### Crystals that contain platinum: calculated maximum atomic spin moments

I calculated the maximum atomic spin moments of 11 crystals that contain platinum with r2SCAN in GPAW 26.7.0 and list the results in the table below. All structures were relaxed with PBE prior to the calculations reported here. The column of mean atomic masses reflects only the composition given by each formula, not the calculations.

| crystal | max. spin moment of an atom (μB) | mean atomic mass (u) |
|---|---|---|
| FePt3 (Cu3Au type) | 3.49 | 160.27 |
| MnCo2Pt (P4mm) | 3.56 | 91.97 |
| LiCuPt2O6 (R32) | 0.59 | 55.66 |
| FePt (P4/mmm) | 3.22 | 125.46 |
| Mn4Ni5Pt (P4/mmm) | 3.71 | 70.83 |
| NiPt (WC type) | 0.99 | 126.89 |
| NiPt (P4/mmm) | 1.01 | 126.89 |
| Fe3Pt (Cu3Au type) | 3.06 | 90.65 |
| Fe2PdPt (P4/mmm) | 3.22 | 103.30 |
| NiCuPt2 (P-6m2) | 0.99 | 128.10 |
| Ag2PtIr (Pmm2) | 0.33 | 150.76 |

No consistent trend links the maximum atomic spin moment to the mean atomic mass among these crystals. The 4 crystals that contain iron have a mean maximum atomic spin moment of 3.25 μB, against 1.60 μB for the rest.